For 8 crystals of space group Cmmm that contain oxygen, the band gaps given below were calculated with LDA, using FLEUR MaX-R8.1. The structures used here had been relaxed previously with a separate method, PBEsol. The mean atomic mass given in the table derives from the formula alone.

```
crystal     band gap (eV)  mean atomic mass (u)
NbSbO4               0.37                  46.4
NbAsO4               0.38                  38.6
TiGeO4               1.16                  30.7
NbBiO4               1.35                  61.0
BaSr2Ti3O9           1.76                  40.0
SiGe3O8              2.19                  31.2
Hf3TiO8              2.54                  59.3
ZrSi3O8              2.78                  25.3
```

The band gap is largest for ZrSi3O8, at 2.78 eV, and smallest for NbSbO4, at 0.37 eV. In this table the band gap and the mean atomic mass show no clear relation. LDA generally underestimates band gaps relative to experiment.